### Computed Poisson's ratio and band gap of crystals that contain lutetium

Calculations with PBE in CP2K gave the Poisson's ratio and band gap of 13 crystals that contain lutetium, which are listed in the table.

| crystal | structure | Poisson's ratio | band gap (eV) |
|---|---|---|---|
| LuNiBi | half-Heusler | 0.252 | 0.000 |
| Lu2O3 | R-3 | 0.257 | 3.809 |
| LuGa3 | Cu3Au type | 0.273 | 0.000 |
| LaLuO3 | P6_3/mmc | 0.303 | 3.199 |
| LuGa2InO6 | P-3m1 | 0.307 | 1.498 |
| LuPd3 | Cu3Au type | 0.310 | 0.000 |
| LuPtBi | half-Heusler | 0.312 | 0.000 |
| LuS | rock salt | 0.315 | 0.000 |
| Lu2InSbO6 | R3 | 0.321 | 2.304 |
| LuScF6 | P2/m | 0.336 | 4.959 |
| LuB6 | Pm-3m | 0.348 | 0.000 |
| LuSe | rock salt | 0.372 | 0.000 |
| LuTaO4 | I4_1/amd | 0.378 | 4.295 |

The table showed no evident trend linking the band gap to the Poisson's ratio.